### Table of density of states near the Fermi level and work function for films that contain nickel

Below are 10 films that contain nickel. For each, the table gives density of states near the Fermi level and work function as calculated with vdW-DF-cx in VASP 6.6.1. The crystal structures come from an earlier relaxation with PBEsol.

```
crystal,crystal structure,film,DOS within 0.2 eV of the Fermi level (states/eV per atom),work function (eV)
Ni2B(101),I4/mcm,8.0 Å,0.6,5.0
NiSi(001),Pnma,8.3 Å,0.5,4.6
AlNiRuSi3(101),–,"13 Å, Al at the surface",0.4,4.4
NiRuSi4(101),–,"13 Å, Si at the surface",0.3,5.1
Ni2PtSi3(001),–,"8 Å, Pt at the surface",0.4,4.9
TiNi2Si3(001),–,"8 Å, Ti at the surface",0.7,4.4
FeCo2Ni(110),P4/mmm,6.9 Å,1.2,4.8
BaNiS2(100),P4/nmm,10.8 Å,0.5,4.0
CoNi2Si3(001),–,"8 Å, Co at the surface",0.4,4.7
NiRuSi3Ge(101),–,"13 Å, Ge at the surface",0.3,4.6
```

Split the table by whether the crystals contain silicon. The 7 that do have a mean density of states near the Fermi level of 0.4 states/eV per atom. The others average 0.8 states/eV per atom. There is no clear link between density of states near the Fermi level and work function here.